## Log entry, mercury vacancies: outward shift of the neighbours and maximum shift of a host atom

For this entry we calculated the outward shift of the neighbours and maximum shift of a host atom of 6 mercury vacancies, using SevenNet-0 as implemented in SevenNet.

| crystal | crystal structure | defect | mean outward shift of neighbours (Å) | max. shift of a host atom (Å) |
|---|---|---|---|---|
| Be2Hg5Te7 | R3m | Hg vacancy (site 4 of 5), cell of 41 atoms | -0.4 | 0.4 |
| Zn2Hg2SeS3 | P3m1 | Hg vacancy (next to 1 S and 3 Se), cell of 31 atoms | -0.3 | 0.4 |
| Hg2TeS | P-4m2 | Hg vacancy, −0.5% biaxial strain in the (001) plane, cell of 31 atoms | -0.2 | 0.5 |
| Mg5Hg3 | P6_3/mcm | Hg vacancy, cell of 31 atoms | 0.0 | 0.1 |
| Cd3Hg3Te4Se2 | P3m1 | Hg vacancy (site 2 of 3), cell of 35 atoms | 0.0 | 0.2 |
| Mg3HgO4 | Cmmm | Hg vacancy, cell of 31 atoms | 0.0 | 0.1 |

If you sort by maximum shift of a host atom, you will see the outward shift of the neighbours fall as the maximum shift of a host atom rises for most of the crystals, though not for every one. An exception to watch for is the Hg vacancy in Hg2TeS. Its maximum shift of a host atom of 0.5 Å is above the 0.4 Å of the Hg vacancy in Be2Hg5Te7, and still its outward shift of the neighbours (-0.2 Å) is larger than that of the Hg vacancy in Be2Hg5Te7 (-0.4 Å).